Calculated Fermi velocity and formation energy of crystals of space group P3m1 that contain phosphorus

This table holds calculated Fermi velocity and formation energy for 8 crystals of space group P3m1 that contain phosphorus. The calculations were done in GPAW at the PBEsol level. One column, the mean atomic mass, comes from the formula rather than from the calculations.

<table>
<tr><th>crystal</th><th>mean Fermi velocity (×10⁵ m/s)</th><th>mean atomic mass (u)</th><th>formation energy (eV/atom)</th></tr>
<tr><td>ZnSiP2</td><td>3.83</td><td>38.85</td><td>-0.183</td></tr>
<tr><td>BSbP2</td><td>7.39</td><td>48.63</td><td>0.188</td></tr>
<tr><td>MnMoAsP</td><td>3.27</td><td>64.20</td><td>-0.436</td></tr>
<tr><td>FeMoAsP</td><td>2.83</td><td>64.42</td><td>-0.422</td></tr>
<tr><td>FeMoSbP</td><td>2.19</td><td>76.13</td><td>-0.235</td></tr>
<tr><td>HfMoPC</td><td>3.18</td><td>79.36</td><td>-0.538</td></tr>
<tr><td>MnPbAsP</td><td>3.76</td><td>92.01</td><td>0.165</td></tr>
<tr><td>RuPbAsP</td><td>5.21</td><td>103.54</td><td>0.114</td></tr>
</table>

On the whole, a higher formation energy goes together with a higher Fermi velocity in this table. Compare FeMoSbP with MnMoAsP. The formation energy of FeMoSbP is higher (-0.235 eV/atom against -0.436 eV/atom), while its Fermi velocity is lower (2.19 ×10⁵ m/s against 3.27 ×10⁵ m/s), contrary to the tendency.

A word of caution: some of the crystals listed here exist only on paper, and calculations of this kind do not show whether all of them can be made.